This entry records elastic constant C33, minimum optical phonon frequency and maximum zone-centre phonon frequency without LO shift for 10 crystals that contain sulfur. None of the values are measured: each comes from a PBEsol+D3(BJ) calculation in SIESTA.

| crystal | C33 (GPa) | min. optical phonon at Γ (cm⁻¹) | max. phonon at Γ, no LO shift (cm⁻¹) |
|---|---|---|---|
| Mg4CdSe3S2 (I-4m2) | 60 | 39.6 | 381 |
| Zn4CdSe3S2 (I-4m2) | 100 | 38.7 | 321 |
| Li2CdSnS4 (I-42m) | 48 | 68.2 | 450 |
| GaInS2 (R3m) | 56 | 56.9 | 339 |
| Mg4CdTeS4 (R3m) | 75 | 15.1 | 392 |
| Al2SeS (R3m) | 49 | 71.3 | 489 |
| MgHg3Se2S2 (R3m) | 82 | 11.2 | 330 |
| Zn5Te2S3 (I-4m2) | 81 | 29.7 | 313 |
| In2SeS (R3m) | 50 | 41.5 | 275 |
| MgCd3Se2S2 (R3m) | 89 | 25.6 | 328 |

Elastic constant C33 runs from 48 GPa for Li2CdSnS4 up to 100 GPa for Zn4CdSe3S2. By and large, the minimum optical phonon frequency falls as the elastic constant C33 rises. Crystals whose elastic constant C33 is higher tend to have a minimum optical phonon frequency that is lower. It does not hold for Zn4CdSe3S2 against Mg4CdTeS4: elastic constant C33 100 GPa against 75 GPa, but minimum optical phonon frequency 38.7 cm⁻¹ against 15.1 cm⁻¹, so the minimum optical phonon frequency of Zn4CdSe3S2 is higher.